The values of Young's modulus and mean nearest-neighbour distance below were calculated, not measured. They cover 9 crystals that contain indium and were obtained with PBEsol in VASP 6.6.1. The formula of each crystal fixes its mean atomic mass. The calculations play no part in it.

| crystal | structure | mean atomic mass (u) | Young's modulus (GPa) | mean nearest-neighbour distance (Å) |
|---|---|---|---|---|
| Na3InCo2O6 | C2/m | 33.1 | 179 | 2.050 |
| ZnIn2O4 | spinel | 51.3 | 159 | 2.068 |
| AlIn2P2N | P3m1 | 55.4 | 96 | 2.278 |
| ZnIn2Se2S2 | Cmm2 | 73.9 | 55 | 2.415 |
| InSiP | R3m | 58.0 | 100 | 2.417 |
| In2Ni3Sn | P6/mmm | 87.4 | 143 | 2.598 |
| In4SbAs3 | Pmm2 | 100.7 | 62 | 2.660 |
| AlGa2InSb4 | R3m | 96.0 | 67 | 2.672 |
| In2SbAs | P4/nmm | 106.6 | 47 | 2.819 |

On the whole, the mean atomic mass drops as the Young's modulus rises. In2Ni3Sn and AlIn2P2N go against the tendency. The Young's modulus is higher for In2Ni3Sn, at 143 GPa against 96 GPa. Its mean atomic mass is still higher, at 87.4 u against 55.4 u. AlGa2InSb4 and ZnIn2Se2S2 are another exception. AlGa2InSb4 has the higher Young's modulus, at 67 GPa against 55 GPa. Yet its mean atomic mass is higher, at 96.0 u against 73.9 u. Averaged over the 3 crystals that contain antimony, the Young's modulus is 59 GPa. The remaining crystals give 122 GPa.